## Table: transverse speed of sound and bulk modulus for crystals that contain selenium

Below are the transverse speed of sound and bulk modulus of 11 crystals that contain selenium. None of these numbers comes from experiment. They were all calculated in SIESTA at the AM05 level.

| crystal | transverse speed of sound (km/s) | bulk modulus (GPa) |
|---|---|---|
| Zn2SeS (P-4m2) | 2.4 | 78 |
| Ge3SeS2 (P-3m1) | 3.2 | 65 |
| Cd3SeS2 (Imm2) | 1.8 | 62 |
| Zn2TeSe (P3m1) | 2.1 | 61 |
| Cd2SeS (P-4m2) | 1.8 | 61 |
| ZnCd3Se4 (P-43m) | 1.8 | 58 |
| Pb2SeS (P4/mmm) | 2.0 | 53 |
| Mg3HgSe2S2 (Cmm2) | 1.9 | 52 |
| PbSe (rock salt) | 1.9 | 50 |
| CdSe (wurtzite) | 1.7 | 49 |
| Cd2TeSe (P3m1) | 1.5 | 46 |

A rough rule holds in this set. A higher bulk modulus tends to come with a higher transverse speed of sound. Treat it as a tendency only. The trend does not hold for every pair. Compare Cd3SeS2 with Pb2SeS. The bulk modulus of Cd3SeS2 is 62 GPa, that of Pb2SeS is 53 GPa. But the transverse speed of sound of Cd3SeS2 is lower, at 1.8 km/s against 2.0 km/s.